### Crystals that contain yttrium: band gap and effective electron mass

Below are band gap and effective electron mass for 10 crystals that contain yttrium. These are calculated values, obtained with PBEsol in VASP.

| crystal | structure | band gap (eV) | electron mass (mₑ) |
|---|---|---|---|
| YAl2BN4 | Pm | 1.96 | 0.342 |
| LaYV2O8 | I-4m2 | 2.94 | 1.157 |
| YGa3N4 | Amm2 | 0.98 | 0.145 |
| Y2Sc4AlGaN8 | Cmmm | 0.35 | 0.255 |
| Y6ScInN8 | R-3m | 0.32 | 0.265 |
| Y3Sc2In3N8 | Cm | 1.09 | 0.375 |
| Cs2LiYCl6 | Fm-3m | 4.85 | 1.222 |
| YGa2In3N6 | P3m1 | 0.55 | 0.251 |
| Y2ScInF12 | I-42m | 5.48 | 0.957 |
| Y2ScAl8InN12 | Cm | 2.74 | 0.357 |

Where the effective electron mass is larger, the band gap is mostly larger too. Y6ScInN8 and YGa3N4 go against this tendency. Y6ScInN8 has the larger effective electron mass of the two (0.265 mₑ against 0.145 mₑ). Yet its band gap is smaller: 0.32 eV against 0.98 eV.